## Calculated change in volume per atom, distance to the site's neighbours and substitution energy of yttrium-doped crystals

The table lists 15 yttrium-doped crystals with their change in volume per atom, distance to the site's neighbours and substitution energy. We calculate all values with SevenNet-0 in SevenNet.

| crystal | crystal structure | defect | change in volume (%) | mean distance to neighbours (Å) | substitution energy (eV) |
|---|---|---|---|---|---|
| ZrHf3O8 | Pmm2 | Y-doped, cell of 24 atoms | 3.0 | 2.270 | 2.074 |
| ZrO2 | P2_1/c | Y-doped, cell of 24 atoms | 2.4 | 2.299 | 1.843 |
| Hf3GeO8 | P-43m | Y-doped, cell of 24 atoms | 4.1 | 2.364 | 2.182 |
| ScAl2 | cubic Laves | Y-doped, cell of 24 atoms | 1.6 | 3.221 | -0.065 |
| SrPd2Ge2 | I4/mmm | Y-doped, cell of 25 atoms | -2.1 | 3.399 | -0.342 |
| BaSnO3 | cubic perovskite | Y-doped, cell of 35 atoms | 0.4 | 2.833 | -0.491 |
| Zr3HfO8 | I-42m | Y-doped, cell of 24 atoms | 3.0 | 2.294 | 1.446 |
| Sr2Ca2SiGe | Pmn2_1 | Y-doped, cell of 24 atoms | -0.5 | 2.993 | -0.195 |
| ZrN | rock salt | Y-doped, cell of 32 atoms | 1.0 | 2.359 | 0.070 |
| La2O3 | Ia-3 | Y-doped, cell of 40 atoms | -1.1 | 2.346 | -0.030 |
| HfO2 | P2_1/c | Y-doped, cell of 24 atoms | 2.9 | 2.286 | 2.433 |
| ScP | rock salt | Y-doped, cell of 32 atoms | 1.5 | 2.731 | -0.070 |
| ScAlIn2O6 | R3 | Y-doped, cell of 40 atoms | 3.8 | 2.245 | -1.079 |
| Ta | bcc | Y-doped, cell of 32 atoms | 1.5 | 3.007 | 1.764 |
| SrAl2Si2 | P-3m1 | Y-doped, cell of 30 atoms | -2.3 | 3.058 | -0.269 |

The change in volume per atom and the distance to the site's neighbours tend to move in opposite directions. A larger change in volume per atom usually goes with a smaller distance to the site's neighbours. An exception is Y-doped ScAl2 against Y-doped La2O3. Its change in volume per atom is larger (1.6 % against -1.1 %), yet its distance to the site's neighbours is larger (3.221 Å against 2.346 Å). The distance to the site's neighbours ranges from 2.245 Å for Y-doped ScAlIn2O6 to 3.399 Å for Y-doped SrPd2Ge2.

All defects here are neutral, and we take their energies for atoms exchanged with the pure elements.